For 18 crystals that contain barium, the minimum direct gaps given here were calculated with HSE06@PBE, using GPAW. All structures used here were previously relaxed with PBEsol. The column giving the mean atomic mass follows from the formula and therefore carries no computational uncertainty.

| crystal | structure | minimum direct gap (eV) | mean atomic mass (u) |
|---|---|---|---|
| Ba2ZnSb2 | Ibam | 0.95 | 117 |
| BaSe2 | I4/mmm | 1.96 | 98 |
| Ba2LaSbO6 | C2/m | 5.96 | 63 |
| BaI2 | P-62m | 3.77 | 130 |
| Ba2NbBiO6 | Pmm2 | 3.37 | 67 |
| Ba2HN | R-3m | 2.34 | 72 |
| BaSrAsI | R3m | 2.03 | 107 |
| K2BaS2 | P-3m1 | 3.83 | 56 |
| Ba2HfO4 | I4/mmm | 5.19 | 74 |
| BaSrBrN | R3m | 2.59 | 80 |
| BaS3 | P-42_1m | 2.40 | 58 |
| Ba4Sb2O | I4/mmm | 1.16 | 116 |
| Ba3Zr2HfO9 | Cmmm | 5.37 | 61 |
| BaHf2PbO6 | P4/mmm | 4.97 | 80 |
| BaLiSb | P6_3/mmc | 1.37 | 89 |
| BaSrIN | R3m | 2.58 | 91 |
| BaSrZr2O6 | R3m | 5.20 | 50 |
| Ba2SiO4 | Pnma | 6.65 | 52 |

In general, a larger minimum direct gap goes together with a lower mean atomic mass in this set, although the relation is not strict. The tendency does not hold for BaI2 and BaLiSb. With a minimum direct gap of 3.77 eV, BaI2 exceeds BaLiSb (1.37 eV) in this respect, but its mean atomic mass of 130 u is higher than that of BaLiSb, which is 89 u.

Although the minimum direct gap of BaI2 (3.77 eV) is close to that of K2BaS2 (3.83 eV), their mean atomic mass values, 130 u and 56 u, are distinctly different. The largest minimum direct gap in the table belongs to Ba2SiO4 (6.65 eV), the smallest to Ba2ZnSb2 (0.95 eV).